Calculated effective hole mass, volume per atom and minimum direct gap of crystals that contain aluminium

The table collects calculated effective hole mass, volume per atom and minimum direct gap for 19 crystals that contain aluminium. The method was LDA, and the program CP2K.

```
crystal,hole mass (mₑ),volume per atom (Å³),minimum direct gap (eV)
Al2GaAsP2 (P3m1),0.27,20.67,1.549
Al4GaP5 (Imm2),0.31,19.95,1.486
Al6SbAs5 (P3m1),0.28,23.28,0.934
AlGa2P3 (Imm2),0.25,19.82,1.872
Al3InSb4 (R3m),0.15,29.66,0.876
Al7Sb3As4 (R3m),0.27,24.85,0.738
AlGaSbAs (P3m1),0.14,25.04,0.334
AlInTeSe (P3m1),0.32,29.08,0.362
AlGa3O6 (R3),1.42,9.25,3.592
AlIn2SbP2 (I-4m2),0.12,25.65,0.410
ScAl2InS6 (Cm),1.44,19.82,1.548
GaAl3N4 (Cm),0.68,10.42,3.767
Al5Ga3As8 (P3m1),0.20,22.27,0.877
Al4SbAs2P (P-42m),0.24,23.12,0.634
Al2GaBAs4 (Pmm2),0.20,19.85,0.701
Al2GaInSb4 (Cm),0.11,29.49,0.469
Al7As5P2 (R3m),0.28,21.64,2.128
Al2GeSe (I-42d),0.52,22.98,1.313
Y3AlInN5 (R3m),0.63,12.46,1.322
```

Of all the crystals listed, Al3InSb4 has the largest volume per atom (29.66 Å³) and AlGa3O6 the smallest (9.25 Å³). On the whole, the minimum direct gap is smaller where the volume per atom is larger, though the tendency is not without exceptions.

An exception is Al7As5P2: its volume per atom is larger than that of Y3AlInN5 (21.64 Å³ against 12.46 Å³), yet its minimum direct gap is larger (2.128 eV against 1.322 eV). If we separate the 7 crystals that contain antimony from the rest, we find a mean volume per atom of 25.87 Å³ for them and of 19.02 Å³ for the others.

Whether all of these crystals can be made is not something calculations of this sort can settle. Some of them exist only on paper.